### Table of mean nearest-neighbour distance, density and maximum atomic spin moment for crystals of three elements

The table lists the mean nearest-neighbour distance, density and maximum atomic spin moment of 13 crystals of three elements, calculated with r2SCAN in the unnamed plane-wave code. Mean atomic masses are taken from the formula and were not calculated.

| crystal | mean nearest-neighbour distance (Å) | density (g/cm³) | mean atomic mass (u) | max. spin moment of an atom (μB) |
|---|---|---|---|---|
| CoPtBr6 (R-3) | 2.52 | 6.03 | 91.7 | 2.5 |
| Cs2MnS2 (Ibam) | 2.90 | 3.83 | 77.0 | 4.2 |
| In2CoF4 (I4/mmm) | 2.26 | 5.23 | 52.1 | 2.6 |
| CuWO4 (P2/c) | 1.86 | 7.94 | 51.9 | 0.7 |
| GdScO3 (Pnma) | 2.13 | 6.64 | 50.0 | 6.9 |
| Sr3Ru2O7 (I4/mmm) | 2.12 | 6.08 | 48.1 | 1.3 |
| MoSnO4 (I4_1md) | 2.02 | 6.55 | 46.4 | 1.3 |
| TbYAl8 (Imm2) | 2.77 | 4.09 | 46.4 | 6.1 |
| SrFeO2 (P4/mmm) | 2.38 | 5.33 | 43.9 | 3.6 |
| CrCdF6 (R-3) | 1.88 | 4.34 | 34.8 | 1.7 |
| Mg2VO3 (Immm) | 2.09 | 4.30 | 24.6 | 2.3 |
| VP2O7 (P2_1) | 1.56 | 2.97 | 22.5 | 0.8 |
| CrBO3 (R-3c) | 1.50 | 4.25 | 22.2 | 2.5 |

Where the maximum atomic spin moment is larger, the mean nearest-neighbour distance is mostly larger as well. One exception: CrBO3 has a larger maximum atomic spin moment than Sr3Ru2O7 (2.5 μB against 1.3 μB), while its mean nearest-neighbour distance is smaller (1.50 Å against 2.12 Å). GdScO3 has the largest maximum atomic spin moment in the table (6.9 μB), and CuWO4 has the smallest (0.7 μB).